Computed elastic constant C12 and elastic constant C33 of crystals of four elements

Below you will find elastic constant C12 and elastic constant C33 of 15 crystals of four elements. The numbers come from PBEsol calculations run in VASP 6.6.1.

| crystal | C12 (GPa) | C33 (GPa) |
|---|---|---|
| CaYAsS (P4/mmm) | 63 | 162.1 |
| TiTa2W2C5 (I4/mmm) | 295 | 744.3 |
| Cd2SnSe2S (I4mm) | 64 | 132.7 |
| AlGaB2N4 (P3m1) | 163 | 667.1 |
| Ba2ZrNbO6 (P4/mmm) | 90 | 331.5 |
| CoNi3Pt2Si6 (P4mm) | 196 | 419.6 |
| Ti2TaWN2 (P4mm) | 188 | 288.8 |
| Ca2ZrSnO6 (P4/mmm) | 144 | 330.6 |
| Sr2TiSnO6 (P4/mmm) | 114 | 316.9 |
| LuAlIn2O6 (R3) | 157 | 223.0 |
| Sr2ZrSnO6 (P4/mmm) | 126 | 319.2 |
| MgZr2N3Cl (P4/mmm) | 87 | 356.6 |
| Mg4SiGeO8 (P3m1) | 76 | 333.0 |
| NaCdCuTe2 (P-4m2) | 22 | 65.7 |
| Zn4TeSe2S (P-42m) | 52 | 88.0 |

Sorting by elastic constant C12 mostly sorts by elastic constant C33 as well: crystals with a higher elastic constant C12 generally show a higher elastic constant C33. The trend breaks for Ti2TaWN2 and MgZr2N3Cl. With 188 GPa against 87 GPa, the elastic constant C12 of Ti2TaWN2 is higher, while its elastic constant C33 of 288.8 GPa is lower than the 356.6 GPa of MgZr2N3Cl.

Averaged over the 3 crystals that contain titanium, the elastic constant C12 is 199 GPa. The others average 103 GPa. TiTa2W2C5 comes out on top for elastic constant C12 with 295 GPa, while NaCdCuTe2 sits at the bottom with 22 GPa.